The table below lists the longitudinal speed of sound and Poisson's ratio of 8 crystals of space group I4/mmm, all calculated with LDA in the unnamed code.

\begin{tabular}{lrr}
\hline
crystal & longitudinal speed of sound (km/s) & Poisson's ratio \\
\hline
WSi2 & 7.123 & 0.1664 \\
WGe2 & 5.675 & 0.1983 \\
Ba2SrCaTi4O12 & 7.943 & 0.2580 \\
Sn2Pb2Se3S & 3.771 & 0.2689 \\
Hf4CN2 & 5.483 & 0.2718 \\
AlFe7 & 6.722 & 0.2974 \\
Cr2Pd5Pt & 5.409 & 0.3125 \\
Hg3TeS2 & 3.326 & 0.3554 \\
\hline
\end{tabular}

A higher Poisson's ratio usually goes with a lower longitudinal speed of sound in this table. One departure concerns AlFe7 and Sn2Pb2Se3S. The Poisson's ratio is 0.2974 for AlFe7 and 0.2689 for Sn2Pb2Se3S, while the longitudinal speed of sound is 6.722 km/s and 3.771 km/s respectively, so the longitudinal speed of sound of AlFe7 is higher despite the higher Poisson's ratio. Of all entries, Ba2SrCaTi4O12 shows the highest longitudinal speed of sound (7.943 km/s). At the other end stands Hg3TeS2, with 3.326 km/s.